The following table gives calculated values of the lattice parameter a, bulk modulus and shear modulus for 8 crystals of space group C2 that contain palladium. All calculations were carried out with PET-OMat-S in UPET 0.3.1.

| crystal | a (Å) | bulk modulus (GPa) | shear modulus (GPa) |
|---|---|---|---|
| Ni3Pd3C2 | 8.473 | 174.3 | 50.4 |
| Li2Pd7Pt7 | 9.596 | 171.9 | 58.7 |
| Pd5Pt3W4 | 9.266 | 240.9 | 99.6 |
| Ni5PdC2 | 8.224 | 186.2 | 57.8 |
| NiPd5C2 | 8.605 | 152.8 | 47.3 |
| V4Pd5Pt3 | 9.107 | 199.3 | 84.5 |
| Cu3Pd7 | 9.344 | 154.2 | 44.5 |
| PdPt5Si3 | 12.741 | 191.2 | 48.2 |

Across these crystals, the lattice parameter a did not follow the shear modulus in any recognisable way.